Listed are 14 films that contain nitrogen with their surface energy and minimum direct gap, as calculated by PBE in CP2K.

```
crystal            crystal structure    film  surface energy (J/m²)  minimum direct gap (eV)
Ta3N5(001)                      Cmcm  15.5 Å                  1.709                     1.45
ScN(110)                   rock salt  12.8 Å                  2.656                     0.69
AlN(10-10)                  wurtzite   5.4 Å                  2.006                     2.64
AlB2N3(100)                     Imm2   4.1 Å                  2.080                     1.24
MgSiN2(010)                   Pna2_1   6.5 Å                  1.986                     2.98
YScInN3(010)                    Imm2   4.7 Å                  0.827                     1.57
Sc3InN4(010)                  P2_1/m   4.9 Å                  2.459                     0.54
Ti2N2O(010)                       Cc   5.2 Å                  1.222                     1.58
ZnGeN2(010)                   Pna2_1  13.0 Å                  1.561                     1.56
AlGa2In3N6(10-10)               P31m  15.2 Å                  1.110                     0.71
Ge2N2O(010)                   Cmc2_1  11.7 Å                  1.450                     1.71
AlIn5N6(10-10)                  P31m  15.8 Å                  1.305                     0.50
GaAlN2(010)                   Pmc2_1  11.0 Å                  1.618                     2.25
ZnSiN2(11-20)                   P3m1   6.2 Å                  0.967                     1.41
```

At the ends of the range of the surface energy stand ScN(110) (2.656 J/m²) and YScInN3(010) (0.827 J/m²). No consistent tendency linking the minimum direct gap to the surface energy is observed in the table. Nearly equal values of the minimum direct gap are found for YScInN3(010) and ZnGeN2(010) (1.57 eV, 1.56 eV), but the surface energy is clearly different (0.827 J/m² against 1.561 J/m²).